### Computed mean nearest-neighbour distance and density of states near the Fermi level of crystals of space group P4/mmm

This table collects calculated values of mean nearest-neighbour distance and density of states near the Fermi level for 10 crystals of space group P4/mmm. The calculations used rSCAN as implemented in VASP.

| crystal | mean nearest-neighbour distance (Å) | DOS within 0.2 eV of the Fermi level (states/eV per atom) |
|---|---|---|
| V3Re | 2.60 | 1.1 |
| NiMo | 2.62 | 1.0 |
| FePt | 2.68 | 0.6 |
| TiTaMo6 | 2.74 | 0.5 |
| BaZrFe2O6 | 2.05 | 0.5 |
| Al4CoNi3 | 2.46 | 0.4 |
| AuBi | 3.15 | 0.4 |
| LiCoO2 | 1.88 | 0.4 |
| NaPbO2 | 2.27 | 0.2 |
| CdPbTeS | 2.91 | 0.1 |

Of all crystals in the table, AuBi has the largest mean nearest-neighbour distance, at 3.15 Å. The smallest mean nearest-neighbour distance belongs to LiCoO2, at 1.88 Å. The mean nearest-neighbour distance does not follow the density of states near the Fermi level in any evident way.